Below are 18 films that contain arsenic with their band gap, ionisation energy and electron affinity. All values are calculated: HSE06@PBE, run in GPAW. All structures had been relaxed with PBEsol first.

```
crystal               crystal structure                    film  band gap (eV)  ionisation energy (eV)  electron affinity (eV)
Al2GaAsP2(010)                     Imm2                   5.9 Å           0.86                    5.64                    4.78
Al5As4P(100)                        I-4                   4.5 Å           1.27                    5.98                    4.71
AlGa2As3(010)                        Cm                   6.0 Å           0.81                    5.42                    4.61
InBAsP(100)                      Pmn2_1                   5.5 Å           0.88                    5.46                    4.58
LiAsSe2(110)                       C2/m                  10.8 Å           0.95                    5.40                    4.45
Al5AsP4(100)                        I-4                  17.4 Å           1.15                    5.57                    4.42
Ir2SbAsS2(001)                     P2_1                  17.7 Å           1.05                    5.39                    4.33
Al2AsP(11-20)                       R3m                  17.7 Å           1.66                    5.88                    4.23
Al2BAs3(11-20)                     P3m1                   9.5 Å           1.14                    5.35                    4.22
Al2InAsP2(010)                     Imm2                  12.0 Å           1.42                    5.62                    4.20
Si2As2O(010)                     Cmc2_1                  12.6 Å           1.14                    5.32                    4.18
Al2Ga2In2Sb3As3(100)                  –  8 Å, Sb at the surface           0.93                    4.65                    3.72
Al3InAs4(010)                        Cm                   4.1 Å           2.45                    5.90                    3.45
Al2GaIn2As5(010)                     Cm                   4.1 Å           2.32                    5.71                    3.38
In2AsP(11-20)                       R3m                   4.2 Å           2.24                    5.58                    3.34
SrZnCdAs2(11-20)                   P3m1                   6.5 Å           1.00                    4.27                    3.27
Zn2AsI(11-20)                      P3m1                   8.3 Å           2.42                    5.66                    3.24
Ga3As2P(10-10)                   P6_3mc                   3.4 Å           2.62                    5.72                    3.10
```

The electron affinity and the band gap tend to move in opposite directions here. One exception: Al5As4P(100) has a larger electron affinity than Al2Ga2In2Sb3As3(100), 4.71 eV against 3.72 eV, but its band gap is larger, 1.27 eV against 0.93 eV. I also find Al2AsP(11-20) and SrZnCdAs2(11-20) out of line. With 4.23 eV for Al2AsP(11-20) and 3.27 eV for SrZnCdAs2(11-20), Al2AsP(11-20) has the larger electron affinity. Its band gap, 1.66 eV, is still larger than that of SrZnCdAs2(11-20), 1.00 eV. The electron affinity hardly differs between SrZnCdAs2(11-20) (3.27 eV) and Zn2AsI(11-20) (3.24 eV). The band gap does: 1.00 eV against 2.42 eV. Ga3As2P(10-10) has the largest band gap in the table, 2.62 eV. AlGa2As3(010) has the smallest, 0.81 eV.